This table covers 16 crystals of four elements. Their minimum direct gaps were calculated in Quantum ESPRESSO at the AM05 level. The structures had been relaxed beforehand with PBE. Mean atomic masses come from the chemical formulas, not from the calculations.

| crystal | structure | minimum direct gap (eV) | mean atomic mass (u) |
|---|---|---|---|
| NaLuTi2O6 | Amm2 | 2.98 | 38.97 |
| GaTlTeSe | Fmmm | 0.43 | 120.17 |
| HfZn4SnO8 | P2/m | 1.52 | 49.05 |
| LaYAl2O6 | P-3m1 | 3.61 | 37.78 |
| BaTi2SnO6 | Pmm2 | 2.24 | 44.78 |
| AlGa3As3P | Amm2 | 0.63 | 61.49 |
| SiGe3Sn2N8 | Pm | 1.17 | 42.53 |
| Y2TaNbO8 | C2 | 3.91 | 48.30 |
| ZrHfSi2O8 | I-4m2 | 4.98 | 37.82 |
| LaYAl2O6 | I-42m | 3.61 | 37.78 |
| Ta2NbVO10 | Amm2 | 1.95 | 47.55 |
| Rb2NaBiCl6 | P4/mmm | 1.55 | 61.56 |
| HfTiPb2O6 | Pmm2 | 2.41 | 73.68 |
| WSiSnO6 | R3 | 1.76 | 47.40 |
| Al2GaBN4 | Pm | 3.49 | 23.82 |
| Ba2NbAlO6 | P4/mmm | 0.81 | 49.05 |

Broadly, a higher mean atomic mass goes with a smaller minimum direct gap in this set. HfTiPb2O6 runs against this trend: its mean atomic mass is higher than that of SiGe3Sn2N8 (73.68 u against 42.53 u), yet its minimum direct gap, at 2.41 eV, is larger than the 1.17 eV of SiGe3Sn2N8.

With almost equal mean atomic masses, 48.30 u for Y2TaNbO8 and 49.05 u for Ba2NbAlO6, the two still differ clearly in minimum direct gap: 3.91 eV against 0.81 eV. For the 3 crystals that contain yttrium, the mean minimum direct gap is 3.71 eV, compared with 1.99 eV for all other entries.